Calculations with PBE in GPAW gave the band gaps of 13 crystals of space group Pm that contain selenium, which are collected in the table below. Prior to these calculations, PBEsol had been used to relax the crystal structures. Unlike the other columns, the mean atomic mass was taken from the formula rather than calculated.

```
crystal        band gap (eV)  mean atomic mass (u)
Zn2Hg4Te3Se2S           0.00                 125.5
MgHg5Se3S3              0.00                 113.4
Ta3NbSe6                0.00                 111.0
Cd3HgSe4                0.24                 106.7
TaNbSe3                 0.00                 102.2
TaVSe5                  0.00                  89.5
TaNb2VSe10              0.00                  86.2
ZnSnSe2                 0.17                  85.5
Ge6Te2Se3S              0.21                  80.0
CdCu4HgSi2Se8           0.23                  78.4
ZnCdCu4Si2Se8           0.48                  70.0
Sr2SeSO6                3.78                  38.2
Ge2SeSO6                2.66                  35.2
```

A lower mean atomic mass was usually found in the crystals whose band gap was larger. One exception was Cd3HgSe4, whose band gap of 0.24 eV was larger than the 0.00 eV of TaNb2VSe10, while its mean atomic mass, 106.7 u, was higher than that of TaNb2VSe10, 86.2 u. A mean band gap of 1.33 eV was found for the 5 crystals that contain sulfur, against 0.14 eV for the rest.